## Values of defect formation energy and density of states near the Fermi level for point defects in crystals that contain germanium

The following table covers 7 point defects in crystals that contain germanium. It shows their calculated defect formation energy and density of states near the Fermi level, obtained with LDA in VASP.

```
crystal    crystal structure                                                           defect  defect formation energy (eV)  DOS within 0.4 eV of the Fermi level (states/eV per atom)
Sc4Co7Ge6              Im-3m                                     Ge vacancy, cell of 33 atoms                           3.6                                                      0.732
LaCo2Ge                 R-3m                                     Ge vacancy, cell of 31 atoms                           3.3                                                      1.019
WMoSi3Ge                P4mm  Si vacancy (next to 1 Ge, 1 Mo, 4 Si and 4 W), cell of 23 atoms                           2.9                                                      0.337
SiGe2Pb                 P3m1                      Pb vacancy (next to 4 Ge), cell of 31 atoms                           0.6                                                      0.287
Si2GeC                   R3m                Ge-on-Si antisite (4-fold site), cell of 28 atoms                           0.5                                                      0.259
Si3Ge2C                 P3m1       Ge-on-Si antisite (next to 3 C and 1 Ge), cell of 24 atoms                           0.0                                                      0.134
Si4GeC                  Imm2                                      C vacancy, cell of 29 atoms                          -0.2                                                      0.181
```

The highest density of states near the Fermi level in this set belongs to the Ge vacancy in LaCo2Ge, and the lowest density of states near the Fermi level belongs to the Ge-on-Si antisite in Si3Ge2C. Their values are 1.019 states/eV per atom and 0.134 states/eV per atom. Compare the columns for defect formation energy and density of states near the Fermi level. Where the defect formation energy is higher, the density of states near the Fermi level is mostly higher too. The tendency does not hold everywhere. Take the Ge vacancy in Sc4Co7Ge6 and the Ge vacancy in LaCo2Ge. The defect formation energy of the Ge vacancy in Sc4Co7Ge6 is 3.6 eV and that of the Ge vacancy in LaCo2Ge is 3.3 eV, so the Ge vacancy in Sc4Co7Ge6 has the higher defect formation energy. Even so, the density of states near the Fermi level of the Ge vacancy in Sc4Co7Ge6 is lower than that of the Ge vacancy in LaCo2Ge, 0.732 states/eV per atom compared with 1.019 states/eV per atom. For the density of states near the Fermi level, a mean of 0.191 states/eV per atom holds for the 3 crystals that contain carbon, and a mean of 0.594 states/eV per atom for the others.

The defects are neutral. Their energies are for atoms exchanged with the pure elements.